Work function and surface energy were calculated for 12 films with (110) faces that contain nitrogen with PBEsol in VASP and are collected below.

```
crystal        crystal structure   film  work function (eV)  surface energy (J/m²)
Ti2TaWN2(110)               P4mm  6.5 Å                3.85                  1.837
HfN(110)               rock salt  9.5 Å                3.56                  2.987
Ta2V3CN4(110)             I4/mmm  4.2 Å                3.49                  1.308
Nb2VCN2(110)              I4/mmm  6.5 Å                3.38                  1.513
ScN(110)               rock salt  4.7 Å                3.34                  3.237
HfTiCN(110)               P4/mmm  8.9 Å                3.27                  1.521
ZrAlMoN3(110)               I4mm  6.5 Å                3.13                  1.432
HfTiNbN3(110)               I4mm  4.4 Å                2.94                  1.512
ZrTi3N4(110)              P4/mmm  4.3 Å                2.54                  1.495
CaLi4N2(110)            I4_1/amd  5.3 Å                2.54                  1.371
CeHfN2(110)               P4/mmm  4.8 Å                2.46                  1.096
SrLi4N2(110)            I4_1/amd  5.3 Å                2.25                  1.178
```

Crystals with a higher surface energy mostly have a larger work function as well. HfTiNbN3(110) and Ta2V3CN4(110) go against the trend. Surface energy: 1.512 J/m² and 1.308 J/m². Work function: 2.94 eV and 3.49 eV, so the work function of HfTiNbN3(110) is smaller.

One more deviation concerns ScN(110) and Ti2TaWN2(110). Of the two, ScN(110) has the higher surface energy, 3.237 J/m² to 1.837 J/m². Its work function (3.34 eV) is nevertheless smaller than that of Ti2TaWN2(110) (3.85 eV). Ti2TaWN2(110) has the largest work function in the table, 3.85 eV. SrLi4N2(110) has the smallest, 2.25 eV.